**Young's modulus and Poisson's ratio across elemental crystals**

Let's start with the table. It has 6 elemental crystals, and the Young's modulus and Poisson's ratio for each come from calculations with TPSS in VASP.

\begin{tabular}{lrrr}
\hline
crystal & structure & Young's modulus (GPa) & Poisson's ratio \\
\hline
Ir & fcc & 582.4 & 0.24 \\
Ta & bcc & 206.5 & 0.34 \\
Au & fcc & 76.5 & 0.43 \\
Al & fcc & 91.8 & 0.32 \\
W & bcc & 416.0 & 0.28 \\
Pd & fcc & 140.8 & 0.38 \\
\hline
\end{tabular}

Among these crystals, Au has the highest Poisson's ratio, 0.43, while Ir has the lowest, 0.24. Now compare Poisson's ratio with Young's modulus: crystals with a higher Poisson's ratio mostly have a lower Young's modulus. Against the trend, Ta has a higher Poisson's ratio than Al, 0.34 against 0.32, and a Young's modulus that is higher, 206.5 GPa against 91.8 GPa.